# Crystals that contain tantalum: maximum atomic spin moment and formation energy from calculation

Using Quantum ESPRESSO at the PBEsol level, the maximum atomic spin moment and formation energy were worked out for 6 crystals that contain tantalum, as the table shows.

```
crystal,structure,max. spin moment of an atom (μB),formation energy (eV/atom)
HfTiTa2O8,Cmm2,0.64,-3.01
TiTaO4,Cmc2_1,0.62,-2.78
Ta2NbVO8,Pmmm,1.50,-2.63
Na2TaMn3O8,R-3m,3.28,-1.94
Ta4CrW3N8,P3m1,2.05,-0.87
Ta2VMn3Sn2,Amm2,1.89,0.08
```

At one end of the range was Ta2VMn3Sn2, with a formation energy of 0.08 eV/atom. At the other was HfTiTa2O8, with -3.01 eV/atom. The maximum atomic spin moment and the formation energy tended to go up together in this table. The tendency did not hold for Na2TaMn3O8 and Ta2VMn3Sn2. Although Na2TaMn3O8 had the larger maximum atomic spin moment, 3.28 μB against 1.89 μB, its formation energy was lower (-1.94 eV/atom against 0.08 eV/atom).